# Crystals of space group I-42m and their band gaps

We report the band gaps of 10 crystals of space group I-42m. The values were obtained from r2SCAN calculations in GPAW. The calculations do not provide the mean atomic mass. It is obtained from the formula of each crystal.

<table>
<tr><th>crystal</th><th>mean atomic mass (u)</th><th>band gap (eV)</th></tr>
<tr><td>CoCu2PbSe4</td><td>88.64</td><td>0.000</td></tr>
<tr><td>Si7Sn</td><td>39.41</td><td>0.664</td></tr>
<tr><td>Cu3BiTe4</td><td>113.75</td><td>0.000</td></tr>
<tr><td>Si7Ge</td><td>33.65</td><td>0.693</td></tr>
<tr><td>Mn2GaAgSe4</td><td>75.42</td><td>0.807</td></tr>
<tr><td>InAgSi2O6</td><td>37.49</td><td>0.736</td></tr>
<tr><td>RbV2SbO6</td><td>40.51</td><td>0.000</td></tr>
<tr><td>Al4SiSN2</td><td>24.51</td><td>0.000</td></tr>
<tr><td>SrAl2PbO6</td><td>44.48</td><td>0.285</td></tr>
<tr><td>Si7Pb</td><td>50.47</td><td>0.176</td></tr>
</table>

The data give no clear sign that the band gap depends on the mean atomic mass. In the series Si7Ge 0.693 eV, Si7Sn 0.664 eV, Si7Pb 0.176 eV, one element moves down a group of the periodic table, and the band gap falls at each step.